Calculated layer spacing and mean nearest-neighbour distance of sheets that contain sulfur

This table holds calculated layer spacing and mean nearest-neighbour distance for 10 sheets that contain sulfur. The method is CHGNet 0.3.0+D3(BJ), the program the chgnet package.

\begin{tabular}{lrrr}
\hline
crystal & form & layer spacing (Å) & mean nearest-neighbour distance (Å) \\
\hline
InS & 3 layers & 8.088 & 2.544 \\
PtS2 & 3 layers & 4.698 & 2.389 \\
MoTeS & turned 180°, Te over S & 6.441 & 2.515 \\
MoS2 & 3 layers & 6.047 & 2.405 \\
TiS3 & 2 layers & 8.717 & 2.257 \\
GaInSeS & parallel, Se over Ga & 8.110 & 2.498 \\
ZrHf2S6 & 2 layers & 5.912 & 2.537 \\
GaS & 2 layers & 7.434 & 2.344 \\
GaInS2 & 2 layers & 7.935 & 2.451 \\
GeSeS & 2 layers & 5.941 & 2.470 \\
\hline
\end{tabular}

Sorting by mean nearest-neighbour distance leaves the layer spacing without any clear pattern. The mean nearest-neighbour distance is largest for InS and smallest for TiS3, at 2.544 Å and 2.257 Å.